Each row of the table is one of 12 point defects in crystals that contain aluminium. The columns give the defect formation energy and outward shift of the neighbours. These are results of PBEsol calculations in GPAW.

| crystal | crystal structure | defect | defect formation energy (eV) | mean outward shift of neighbours (Å) |
|---|---|---|---|---|
| Al5CuWMo | P4/mmm | Al-on-Cu antisite, cell of 32 atoms | -0.372 | 0.019 |
| Al6CuPt | P4/mmm | Cu vacancy, cell of 31 atoms | 0.501 | -0.033 |
| Al | hcp | Al vacancy, cell of 47 atoms | 0.644 | -0.044 |
| AlGa3In2As6 | Cm | As-on-In antisite (site 2 of 2), cell of 24 atoms | 1.512 | -0.003 |
| Al4CoIr | P4/mmm | Al vacancy, cell of 23 atoms | 2.021 | -0.059 |
| AlInO2 | P6_3/mmc | In vacancy, cell of 31 atoms | 2.593 | 0.005 |
| NbAlO4 | I-4m2 | Al-on-Nb antisite, cell of 30 atoms | 3.743 | -0.025 |
| Al2AsP | P-4m2 | Al-on-As antisite, cell of 32 atoms | 3.887 | 0.093 |
| LaAlSi | I4_1md | Al-on-La antisite, cell of 30 atoms | 3.913 | -0.247 |
| AlAs | wurtzite | As vacancy, cell of 47 atoms | 4.003 | -0.305 |
| Al4AsP3 | Cm | Al vacancy (site 2 of 4), cell of 31 atoms | 5.188 | -0.113 |
| LaAlH6 | R-3m | La vacancy, cell of 63 atoms | 9.947 | 0.052 |

There is no clear link between the outward shift of the neighbours and the defect formation energy in this set. No crystal in the table has an outward shift of the neighbours above that of the Al-on-As antisite in Al2AsP, which is 0.093 Å. No crystal has one below that of the As vacancy in AlAs, which is -0.305 Å. Defects are treated as neutral. The reference for exchanged atoms is the pure elements.